## Overview of maximum shift of a host atom and outward shift of the neighbours in point defects in crystals that contain aluminium

The values of maximum shift of a host atom and outward shift of the neighbours shown here for 14 point defects in crystals that contain aluminium come from r2SCAN calculations carried out in VASP.

| crystal | crystal structure | defect | max. shift of a host atom (Å) | mean outward shift of neighbours (Å) |
|---|---|---|---|---|
| AlIn4As5 | Cm | As vacancy (site 1 of 5), cell of 29 atoms | 0.708 | -0.19 |
| AlGa4P5 | R3m | Ga vacancy (site 1 of 4), cell of 39 atoms | 0.042 | -0.02 |
| Al3Ga2InN6 | Cm | N vacancy (site 1 of 6), cell of 23 atoms | 0.095 | -0.06 |
| La3Al11 | Immm | La vacancy (site 2 of 2), cell of 27 atoms | 0.108 | -0.04 |
| TiAl | P4/mmm | Al vacancy, cell of 31 atoms | 0.008 | 0.01 |
| AlIr | R-3m | Al-on-Ir antisite, cell of 32 atoms | 0.072 | 0.01 |
| Al5GaP6 | P31m | Al vacancy (site 1 of 2), cell of 35 atoms | 0.079 | 0.00 |
| AlIn2SbP2 | Imm2 | In-on-Al antisite, cell of 30 atoms | 0.156 | 0.15 |
| Al3InC3 | P-6m2 | C vacancy (4-fold site), cell of 27 atoms | 0.281 | 0.16 |
| Al2GaSbAs2 | P3m1 | Al-on-Sb antisite, cell of 24 atoms | 0.103 | -0.04 |
| Al6PN5 | Cm | Al vacancy (site 2 of 6), cell of 35 atoms | 0.545 | 0.21 |
| AlGa2Sb3 | Imm2 | Sb vacancy (next to 2 Al and 2 Ga), cell of 29 atoms | 0.664 | -0.35 |
| Ti4AlGeC2 | P-6m2 | Al vacancy, cell of 31 atoms | 0.032 | 0.01 |
| NbAlWC | P-6m2 | Nb-on-W antisite, cell of 32 atoms | 0.064 | 0.02 |

The As vacancy in AlIn4As5 has the largest maximum shift of a host atom in the table, at 0.708 Å, while the Al vacancy in TiAl has the smallest maximum shift of a host atom, at 0.008 Å. The table shows no clear relationship between the maximum shift of a host atom and the outward shift of the neighbours.